### Calculated transverse speed of sound, bulk modulus and density for crystals that contain zinc

The table lists the transverse speed of sound, bulk modulus and density of 7 crystals that contain zinc, all calculated with PET-OMat-S in UPET.

| crystal | structure | transverse speed of sound (km/s) | bulk modulus (GPa) | density (g/cm³) |
|---|---|---|---|---|
| MgZnSiGeN4 | P1 | 4.69 | 166.0 | 4.5 |
| Zn3SiGe2C3S3 | P31m | 3.96 | 109.9 | 4.6 |
| Zn2Cd2SeS3 | P3m1 | 2.19 | 56.0 | 4.6 |
| Zn3Hg2Se3S2 | R3m | 1.90 | 52.5 | 6.0 |
| ZnRhIrGe | F-43m | 1.89 | 191.8 | 12.8 |
| MnZn2Au | P4/mmm | 1.88 | 99.9 | 10.6 |
| ZnAgPt2 | P4/mmm | 1.77 | 159.8 | 15.0 |

Crystals with a higher density tend to have a lower transverse speed of sound. One exception is ZnRhIrGe, which has a higher density than MnZn2Au (12.8 g/cm³ against 10.6 g/cm³) but a higher transverse speed of sound (1.89 km/s against 1.88 km/s). The mean density is 5.1 g/cm³ for the 3 crystals that contain sulfur and 10.7 g/cm³ for those that do not.